Below are the effective electron mass, effective hole mass and band gap of 13 crystals of four elements. We calculated them with PBEsol, using VASP.

| crystal | structure | electron mass (mₑ) | hole mass (mₑ) | band gap (eV) |
|---|---|---|---|---|
| La2TaNbO8 | P2 | 2.30 | 1.867 | 3.5 |
| SrHfAl2O6 | I-42m | 1.16 | 0.964 | 3.2 |
| LiMg2GaS4 | I-42m | 0.29 | 0.701 | 3.2 |
| TiGe4SnO12 | C2 | 0.49 | 2.456 | 3.1 |
| LiNbZnO4 | P4_122 | 0.87 | 2.422 | 2.9 |
| RbSn2N3O12 | R-3 | 1.22 | 2.811 | 2.6 |
| Si2GeSnO8 | Pm | 0.33 | 1.370 | 2.3 |
| SrLi2Ta2O7 | I4/mmm | 0.41 | 1.520 | 2.1 |
| Ca10As5Br4Cl | R-3m | 0.43 | 0.540 | 1.3 |
| ZnHgPI | Pmm2 | 0.15 | 0.376 | 1.2 |
| Al2Ga3As2P3 | R3m | 0.35 | 0.227 | 1.1 |
| AlIn3SbP3 | R3m | 0.07 | 0.146 | 0.3 |
| YSc2AlN4 | I-4m2 | 0.20 | 0.317 | 0.3 |

Crystals with a larger effective hole mass tend to have a larger effective electron mass as well. The rule is not strict. Si2GeSnO8 and Ca10As5Br4Cl break the pattern. With 1.370 mₑ against 0.540 mₑ, Si2GeSnO8 has the larger effective hole mass. Its effective electron mass of 0.33 mₑ is smaller than the 0.43 mₑ of Ca10As5Br4Cl. For the 7 crystals that contain oxygen, the effective electron mass averages 0.97 mₑ. For all the others it averages 0.25 mₑ.